# Calculated lattice parameter a and density across crystals of space group Pm-3m that contain carbon

For 6 crystals of space group Pm-3m that contain carbon, we calculate the lattice parameter a and density with revPBE, running the calculations in SIESTA, and collect the results in the table below. One column, the mean atomic mass, stands apart: the formula determines it, not the calculations.

```
crystal   a (Å)  mean atomic mass (u)  density (g/cm³)
ZnNi3C   3.7967                    51             7.69
Mn3AlC   3.8326                    41             6.01
MgNi3C   3.8484                    42             6.19
Ti3AlC   4.2029                    37             4.08
Ta3AlC   4.3020                   116            12.13
Sc3AlC   4.5374                    35             3.09
```

No crystal here has a density above that of Ta3AlC, 12.13 g/cm³, and none falls below that of Sc3AlC, 3.09 g/cm³. Every crystal holds the same place whether we sort the table by density or by mean atomic mass.